Table of Young's modulus, elastic constant C44 and transverse speed of sound, crystals of space group P-6m2

All values below are calculated results, not measurements: Young's modulus, elastic constant C44 and transverse speed of sound of 19 crystals of space group P-6m2, obtained with MACE-MPA-0 using MACE.

\begin{tabular}{lrrr}
\hline
crystal & Young's modulus (GPa) & C44 (GPa) & transverse speed of sound (km/s) \\
\hline
CoRu7 & 480.70 & 163.11 & 4.0 \\
NiPtRu6 & 407.95 & 135.13 & 3.5 \\
ZrHfCN & 338.35 & 103.06 & 3.7 \\
VMnC2 & 259.92 & 76.30 & 3.9 \\
ZrCo6Si3Ge3 & 255.60 & 85.79 & 3.7 \\
HfTaNi6 & 230.80 & 78.00 & 2.7 \\
Co2NiCu & 208.68 & 62.53 & 3.0 \\
TiNbCo6 & 208.44 & 58.80 & 3.0 \\
Nb2P3 & 203.10 & 70.25 & 3.7 \\
Y2GaInO6 & 166.57 & 85.35 & 3.4 \\
Ni7Si4 & 163.48 & 50.86 & 3.0 \\
ZnIn2GeO6 & 107.38 & 56.50 & 2.5 \\
Y4P2O3 & 98.11 & 25.72 & 2.8 \\
Zn3Pt & 93.46 & 35.49 & 1.8 \\
In2CO & 84.20 & 47.39 & 2.1 \\
Y4P2S3 & 67.39 & 18.88 & 2.6 \\
In3Pd8Sb & 61.80 & 12.29 & 1.4 \\
Y2GaInS6 & 44.56 & 29.80 & 2.0 \\
Y4P2Se3 & 42.60 & 9.81 & 1.9 \\
\hline
\end{tabular}

The highest Young's modulus in the table belongs to CoRu7 (480.70 GPa), the lowest to Y4P2Se3 (42.60 GPa). Young's modulus tends to follow elastic constant C44: the entries with a higher elastic constant C44 mostly show a higher Young's modulus. Y2GaInO6 goes against this: its elastic constant C44 is higher than that of Co2NiCu (85.35 GPa against 62.53 GPa), yet its Young's modulus is lower (166.57 GPa against 208.68 GPa). Another case of this kind concerns In2CO and Y4P2O3. Of the two, In2CO has the higher elastic constant C44, 47.39 GPa as opposed to 25.72 GPa, whereas its Young's modulus is lower: 84.20 GPa against 98.11 GPa for Y4P2O3. Mean Young's modulus: 83.85 GPa for the 5 crystals that contain yttrium, 221.70 GPa for the remaining ones. The substitution series Y4P2O3 98.11 GPa, Y4P2S3 67.39 GPa, Y4P2Se3 42.60 GPa shows Young's modulus falling with every step down the group.

Keep in mind that a calculation like this says nothing about whether each crystal can actually be made, and some are purely hypothetical.